Computed band gaps for crystals that contain arsenic

Calculations with SCAN, run in VASP 6.6.1, supply the band gaps of the 6 crystals that contain arsenic in the table. The crystal structures rest on a relaxation with r2SCAN, carried out before the present calculations. The mean atomic mass does not come from the calculations but follows directly from the formula.

```
crystal    structure  mean atomic mass (u)  band gap (eV)
In2SbAs        P-4m2                   107          0.000
CdSnAs2         Aem2                    95          0.000
Nb2AsP            Cc                    73          0.000
Al6Sb5As          Cm                    70          1.329
CsAsO2          Pbcm                    60          4.191
AlB3As2N2       Imm2                    30          0.332
```

On the whole, the mean atomic mass falls as the band gap rises: where the band gap is larger, the mean atomic mass is mostly lower. Compare Al6Sb5As with AlB3As2N2: the band gap of Al6Sb5As, 1.329 eV, exceeds that of AlB3As2N2, 0.332 eV, yet the mean atomic mass of Al6Sb5As, 70 u, is higher than the 30 u of AlB3As2N2.